# Results for crystals of space group R3m: mean nearest-neighbour distance and density

The following table summarises mean nearest-neighbour distance and density for 20 crystals of space group R3m. The values were computed in SevenNet at the SevenNet-l3i5 level.

| crystal | mean nearest-neighbour distance (Å) | density (g/cm³) |
|---|---|---|
| CdZnS2 | 2.41 | 4.349 |
| MgZn4S5 | 2.37 | 3.564 |
| HgSnCO | 2.11 | 8.348 |
| GaInCuO4 | 1.99 | 6.187 |
| CuSbSe2 | 2.51 | 5.306 |
| Zn2TeSe | 2.54 | 5.257 |
| Zn8Se5S3 | 2.42 | 4.710 |
| CdHg3S4 | 2.59 | 6.500 |
| CdHgO2 | 2.24 | 8.011 |
| ZrHfCN | 2.30 | 9.874 |
| GaAlSb2 | 2.68 | 4.715 |
| GeSnSe2 | 2.79 | 5.575 |
| AlIn4As5 | 2.62 | 5.031 |
| Zn5Sn2SeS6 | 2.43 | 4.194 |
| Pd5SiPb | 2.55 | 10.691 |
| AlInTeC | 2.30 | 5.834 |
| GaInCdO4 | 2.07 | 6.427 |
| CaZn3O4 | 2.02 | 4.565 |
| SnPb4SeS4 | 2.99 | 7.037 |
| ZnCuO2 | 1.98 | 5.498 |

For Pd5SiPb, a density of 10.691 g/cm³ is obtained, the highest in the table. The lowest, 3.564 g/cm³, is obtained for MgZn4S5. For the crystals listed, the mean nearest-neighbour distance shows no clear dependence on the density. Although the density is almost equal for CdHg3S4 and GaInCdO4 (6.500 g/cm³ against 6.427 g/cm³), the mean nearest-neighbour distance differs clearly, at 2.59 Å and 2.07 Å.